Mean nearest-neighbour distance and density across crystals of space group P-3m1

Here are 13 crystals of space group P-3m1 with their mean nearest-neighbour distance and density. These values come from MACE-MPA-0 calculations run in MACE. The mean atomic mass is listed for reference. It is fixed by the composition, not computed.

| crystal | mean nearest-neighbour distance (Å) | density (g/cm³) | mean atomic mass (u) |
|---|---|---|---|
| VMoN2 | 2.118 | 7.622 | 43.7 |
| ZrNb2N3 | 2.241 | 7.735 | 53.2 |
| Mg2SnO4 | 2.004 | 4.383 | 33.0 |
| Ce2HfO6 | 2.258 | 8.075 | 61.6 |
| Mg2TiO4 | 1.907 | 3.247 | 22.9 |
| In2Ag | 2.951 | 7.942 | 112.5 |
| Pr2O3 | 2.419 | 6.824 | 66.0 |
| TiAl3Ni2 | 2.546 | 4.975 | 41.0 |
| TiTaAlC | 2.318 | 7.894 | 67.0 |
| NaVS2 | 2.549 | 3.179 | 34.5 |
| LaAl2Ge2 | 2.688 | 4.951 | 67.6 |
| Ti4In2SiO | 2.461 | 5.982 | 58.1 |
| NbV2B2C | 2.160 | 6.072 | 38.1 |

On the whole, density and mean atomic mass rise together here. Where the density is higher, the mean atomic mass is usually higher as well. Compare VMoN2 with LaAl2Ge2. Although VMoN2 has the higher density, 7.622 g/cm³ against 4.951 g/cm³, its mean atomic mass of 43.7 u is lower than that of LaAl2Ge2, 67.6 u.

Compared with VMoN2, the crystal LaAl2Ge2 has heavier atoms but also more volume per atom, 22.68 Å³ against 9.53 Å³. Since density is mean atomic mass over volume per atom, the larger volume makes LaAl2Ge2 the less dense one. With a density of 8.075 g/cm³ for Ce2HfO6 and 7.942 g/cm³ for In2Ag, the two are close in that respect, yet the mean atomic mass is quite different (61.6 u versus 112.5 u). Of all the entries, NaVS2 has the lowest density (3.179 g/cm³), while Ce2HfO6 has the highest (8.075 g/cm³).